What follows is a table of ionisation energy, electron affinity and band gap for 11 films that contain oxygen, all of it calculated with rSCAN in GPAW. The structures themselves come from an earlier relaxation with PBEsol.

| crystal | crystal structure | film | ionisation energy (eV) | electron affinity (eV) | band gap (eV) |
|---|---|---|---|---|---|
| TiO2(100) | P4_2/mnm | 11.5 Å | 8.082 | 5.6 | 2.5 |
| Ga2O3(0001) | R-3c | 6.7 Å | 7.698 | 3.9 | 3.8 |
| Al2O3(100) | C2/m | 11.5 Å | 7.344 | 2.2 | 5.1 |
| AlGaO3(100) | C2/m | 17.5 Å | 7.257 | 3.4 | 3.9 |
| Lu2O3(0001) | P-3m1 | 17.2 Å | 6.803 | 2.4 | 4.4 |
| LiAlO2(001) | P4_12_12 | 9.4 Å | 6.685 | 2.2 | 4.5 |
| GaInO3(0001) | R-3 | 18.8 Å | 6.562 | 4.2 | 2.3 |
| HfO2(100) | P4_2/nmc | 10.7 Å | 6.040 | 1.8 | 4.3 |
| Sc2GaInO6(10-10) | P-3m1 | 11.7 Å | 5.667 | 3.2 | 2.5 |
| ZnO(001) | rock salt | 10.7 Å | 5.330 | 4.0 | 1.4 |
| GaInCu2O4(10-10) | P-3m1 | 8.2 Å | 5.101 | 4.5 | 0.6 |

The largest band gap in the table belongs to Al2O3(100), at 5.1 eV, and the smallest to GaInCu2O4(10-10), at 0.6 eV. Crystals with a larger electron affinity mostly turn out to have a smaller band gap.

The tendency does not hold for TiO2(100) compared with ZnO(001). Although the electron affinity of TiO2(100) is larger (5.6 eV against 4.0 eV), its band gap, 2.5 eV, is larger than the 1.4 eV of ZnO(001). The 3 crystals that contain indium average 1.8 eV in band gap. The remaining ones average 3.7 eV.